**Calculated change in volume per atom, maximum atomic spin moment and maximum gap near the Fermi level of point defects in crystals that contain gallium**

The following table gives the change in volume per atom, maximum atomic spin moment and maximum gap near the Fermi level of 10 point defects in crystals that contain gallium. Every value in it was calculated with r2SCAN in the unnamed plane-wave code.

| crystal | crystal structure | defect | change in volume (%) | max. spin moment of an atom (μB) | max. gap near the Fermi level (eV) |
|---|---|---|---|---|---|
| Ga2InP3 | I-4m2 | Pb-doped, cell of 30 atoms | 1.52 | 0.101 | 0.936 |
| ScAlGaInO6 | R3 | Pb-doped, cell of 40 atoms | 1.43 | 0.164 | 1.511 |
| YGaO3 | P6_3cm | Cd-doped, cell of 30 atoms | 2.60 | 0.190 | 3.196 |
| GaP | wurtzite | 4.17% Se | 1.21 | 0.201 | 0.495 |
| NbGaO4 | C2/m | Sn-doped, cell of 36 atoms | 2.09 | 0.217 | 3.730 |
| Ga2HgSe4 | I-4 | Sb-doped, cell of 35 atoms | 1.36 | 0.241 | 0.640 |
| GaInN2 | Cm | C-doped, cell of 36 atoms | 0.58 | 0.366 | 0.400 |
| Sr6GaN5 | P6_3/mcm | C-doped, cell of 24 atoms | 1.09 | 0.419 | 0.606 |
| GaIn3P4 | Cm | Ti-doped, cell of 32 atoms | -0.75 | 0.708 | 0.807 |
| GaInP2 | Pmn2_1 | Fe-doped, cell of 32 atoms | -0.16 | 3.472 | 0.512 |

On the whole, crystals with a larger change in volume per atom also have a larger maximum gap near the Fermi level, though the rule is not strict. Not every pair fits. For GaP with 4.17% Se and Ti-doped GaIn3P4 the change in volume per atom is 1.21 % and -0.75 %, the maximum gap near the Fermi level 0.495 eV and 0.807 eV, so GaP with 4.17% Se has the smaller maximum gap near the Fermi level in spite of its larger change in volume per atom. If I average the maximum gap near the Fermi level over the 3 crystals that contain oxygen, I get 2.812 eV. For the rest the mean is 0.628 eV.